Crystals that contain copper: density and volume per atom

In the following table I have gathered the density and volume per atom of 10 crystals that contain copper, which were obtained from PBEsol+U calculations carried out in VASP 6.6.1. The mean atomic mass in the table is not a result of the calculations, since it follows directly from the chemical formula.

| crystal | structure | mean atomic mass (u) | density (g/cm³) | volume per atom (Å³) |
|---|---|---|---|---|
| NaCuO2 | C2/m | 30 | 4.38 | 11.229 |
| VCu3Te4 | P-43m | 94 | 6.23 | 25.037 |
| Cu2GeO4 | I-42m | 38 | 5.50 | 11.382 |
| Zn2AlCuTe4 | I-42m | 91 | 5.59 | 27.186 |
| AlCuS2 | I-42d | 39 | 3.54 | 18.125 |
| CdCu2GeSe4 | I-42m | 79 | 5.75 | 22.674 |
| CdCu2SnO4 | C2/m | 53 | 6.34 | 13.824 |
| Mg2AlCuTe4 | I-42m | 81 | 4.48 | 30.084 |
| CuCl | wurtzite | 49 | 4.41 | 18.625 |
| Cu2SnO4 | I-42m | 44 | 6.10 | 12.048 |

Crystals with a higher mean atomic mass tend to have a larger volume per atom as well, although this is a general tendency and not a strict rule. An example that breaks the trend is VCu3Te4, whose mean atomic mass of 94 u is higher than the 81 u of Mg2AlCuTe4, but whose volume per atom of 25.037 Å³ is smaller than the 30.084 Å³ of Mg2AlCuTe4. The two ends of the range of volume per atom are Mg2AlCuTe4, with the largest volume per atom of 30.084 Å³, and NaCuO2, with the smallest volume per atom of 11.229 Å³.